## Calculated mean nearest-neighbour distance and surface energy for films with (11-20) faces

The table below lists the mean nearest-neighbour distance and surface energy of 9 films with (11-20) faces, all calculated with PET-MAD-S 1.6 in UPET.

```
crystal            crystal structure   film  mean nearest-neighbour distance (Å)  surface energy (J/m²)
GeSn4Te4Se(11-20)                R3m  4.3 Å                               2.8378                   0.19
TiCu(11-20)                  WC type  4.1 Å                               2.5764                   1.81
Cd2AsCl(11-20)                   R3m  8.8 Å                               2.5598                   0.21
AlIn4P5(11-20)                   R3m  4.1 Å                               2.4316                   0.62
Al4AsP3(11-20)                   R3m  9.8 Å                               2.3525                   0.95
ZnHgSeS(11-20)                  P3m1  4.0 Å                               2.3506                   0.19
ZrHf3N4(11-20)                  R-3m  4.8 Å                               2.2095                   2.94
Zn2BeS3(11-20)                  P3m1  5.5 Å                               2.1581                   0.55
InBSbN(11-20)                    R3m  7.2 Å                               1.8328                   0.65
```

A nearly equal mean nearest-neighbour distance did not mean a similar surface energy: TiCu(11-20) (2.5764 Å) and Cd2AsCl(11-20) (2.5598 Å) gave a surface energy of 1.81 J/m² and 0.21 J/m², respectively. The surface energy did not follow the mean nearest-neighbour distance in any clear way across these crystals.